## Band gap, volume per atom and density of crystals that contain oxygen

For 12 crystals that contain oxygen, the band gap, volume per atom and density were calculated with PBEsol using VASP 6.6.1, and the results are collected in the table below. The column for mean atomic mass follows from each formula alone and is independent of the calculations.

| crystal | mean atomic mass (u) | band gap (eV) | volume per atom (Å³) | density (g/cm³) |
|---|---|---|---|---|
| Mg14CoCuO16 (P4/mmm) | 22 | 0.00 | 9.30 | 4.0 |
| ZrHf2WO8 (P-4m2) | 63 | 0.00 | 10.54 | 10.0 |
| BaHfAl2O6 (Imm2) | 47 | 3.84 | 10.80 | 7.2 |
| NbO (Pm-3m) | 54 | 0.00 | 12.25 | 7.4 |
| ZnCd5O6 (P31m) | 60 | 0.00 | 15.45 | 6.5 |
| ZrHfW2N4O4 (P1) | 63 | 0.86 | 10.80 | 9.7 |
| CaTi4O8 (R-3m) | 28 | 0.00 | 12.78 | 3.6 |
| NbVO4 (P2_1) | 35 | 0.00 | 10.80 | 5.3 |
| KYZr2O6 (P4/mmm) | 41 | 2.66 | 13.58 | 5.0 |
| BaZrCuO4 (I4mm) | 51 | 0.00 | 13.30 | 6.4 |
| SrEuTi2O6 (P4/mmm) | 43 | 0.00 | 11.75 | 6.1 |
| NbAsO4 (Pna2_1) | 39 | 2.79 | 13.07 | 4.9 |

There is a general tendency for the mean atomic mass to be higher where the density is higher, although the pattern is not strict. Mg14CoCuO16 and CaTi4O8 illustrate an exception: the density of Mg14CoCuO16 (4.0 g/cm³) is higher than that of CaTi4O8 (3.6 g/cm³), but the mean atomic mass of Mg14CoCuO16 (22 u) is lower than that of CaTi4O8 (28 u).

The less dense crystal is CaTi4O8, even though its atoms are heavier than those of Mg14CoCuO16. This is because they take up more space (12.78 Å³ per atom, compared with 9.30 Å³). The highest density in the table belongs to ZrHf2WO8 (10.0 g/cm³). The lowest density belongs to CaTi4O8 (3.6 g/cm³). The 3 crystals that contain hafnium have a mean density of 9.0 g/cm³, against 5.5 g/cm³ for the rest.